## Point defects in crystals that contain zirconium: gap between filled and empty levels and outward shift of the neighbours

The following values of gap between filled and empty levels and outward shift of the neighbours were obtained by calculation for 6 point defects in crystals that contain zirconium. All calculations used GFN1-xTB as implemented in tblite 0.8.0.

| crystal | crystal structure | defect | gap between filled and empty levels (eV) | mean outward shift of neighbours (Å) |
|---|---|---|---|---|
| ZrSe2 | Pca2_1 | Zr vacancy, cell of 23 atoms | 0.36 | 0.247 |
| Zr3PtS8 | R-3m | Pt-on-Zr antisite, cell of 24 atoms | 0.21 | -0.030 |
| ZrSeS | Imma | S vacancy, cell of 23 atoms | 0.15 | -0.071 |
| ZrSi4GeN8 | C2/m | Zr-on-Ge antisite, cell of 56 atoms | 1.21 | 0.004 |
| ZrSi5N8 | I-4 | Si vacancy (site 1 of 2), cell of 27 atoms | 0.32 | -0.229 |
| ZrSi5C6 | R3 | C vacancy (site 4 of 4), cell of 23 atoms | 0.00 | 0.006 |

No clear connection between the gap between filled and empty levels and the outward shift of the neighbours is apparent in these data. The outward shift of the neighbours ranges from -0.229 Å for the Si vacancy in ZrSi5N8 to 0.247 Å for the Zr vacancy in ZrSe2.